# Band gaps for a set of crystals of space group P-4m2 that contain tellurium

The following 8 crystals of space group P-4m2 that contain tellurium were calculated with r2SCAN in VASP 6.6.1, and the table gives their band gaps. All calculations used geometries relaxed beforehand with PBEsol. The mean atomic mass requires no calculation beyond the formula of each crystal.

```
crystal     band gap (eV)  mean atomic mass (u)
Zr2FeBiTe2           0.00                 117.1
Hg2TeS               0.00                 140.2
Hg4TeSeS2            0.00                 134.1
Hg2TeSe              0.00                 151.9
HgCdTe2              0.34                 142.1
Cd2TeSe              0.98                 107.8
MgMnTe2              1.36                  83.6
Zn2TeSe              1.52                  84.3
```

In the series Zn2TeSe 1.52 eV, Cd2TeSe 0.98 eV, Hg2TeSe 0.00 eV, where one element is replaced by the next heavier member of its group, the band gap falls monotonically. A higher mean atomic mass mostly goes with a smaller band gap in this set. HgCdTe2 and Zr2FeBiTe2 do not follow this tendency. HgCdTe2 has the higher mean atomic mass (142.1 u against 117.1 u), but its band gap (0.34 eV) is larger than that of Zr2FeBiTe2 (0.00 eV). The mean band gap is 0.09 eV over the 4 crystals that contain mercury and 0.97 eV over all other entries.